We calculated the density, mean nearest-neighbour distance and formation energy of 9 crystals of space group Cmmm with LDA, using the unnamed plane-wave code, and the results are given below.

```
crystal   density (g/cm³)  mean nearest-neighbour distance (Å)  formation energy (eV/atom)
WMoO4               8.933                                 1.95                       -2.28
GaAlN2              4.663                                 1.88                       -1.18
MgGa2As2            5.329                                 2.58                        0.10
Al2NiCu             5.316                                 2.43                       -0.39
Co3PdSi8            5.448                                 2.28                       -0.55
Co3MoSi8            5.239                                 2.29                       -0.37
Co3IrSi8            6.379                                 2.29                       -0.59
ZnGa2As2            6.527                                 2.60                        0.11
Al2CuRu             5.924                                 2.50                       -0.25
```

No clear relation between density and mean nearest-neighbour distance showed up in this table. For density, the extremes were WMoO4 at 8.933 g/cm³ and GaAlN2 at 4.663 g/cm³.